Computed maximum zone-centre phonon frequency without LO shift, lattice parameter a and band gap for crystals of space group P-43m

For 6 crystals of space group P-43m, the maximum zone-centre phonon frequency without LO shift, lattice parameter a and band gap were calculated with optB88-vdW using SIESTA, and the results are collected below. The mean atomic mass was obtained from the formula of each crystal, not calculated.

| crystal | mean atomic mass (u) | max. phonon at Γ, no LO shift (cm⁻¹) | a (Å) | band gap (eV) |
|---|---|---|---|---|
| LiAg3Cl4 | 59.0 | 362 | 5.902 | 2.09 |
| Mg3CdTe4 | 87.0 | 282 | 6.533 | 1.86 |
| Mg3HgTe4 | 98.0 | 281 | 6.540 | 1.31 |
| Ag3AuCl4 | 82.8 | 205 | 6.038 | 0.86 |
| CuAg3Cl4 | 66.1 | 225 | 5.884 | 0.72 |
| In4Sb3P | 106.9 | 262 | 6.480 | 0.00 |

The lattice parameter a is usually larger where the mean atomic mass is higher. The trend does not hold for CuAg3Cl4 and LiAg3Cl4, among others: CuAg3Cl4 has the higher mean atomic mass of the two (66.1 u against 59.0 u) but a smaller lattice parameter a (5.884 Å against 5.902 Å). For the 3 crystals that contain chlorine, the mean lattice parameter a comes to 5.941 Å. The other crystals average 6.518 Å. Mg3HgTe4 has the largest lattice parameter a (6.540 Å) and CuAg3Cl4 the smallest lattice parameter a (5.884 Å).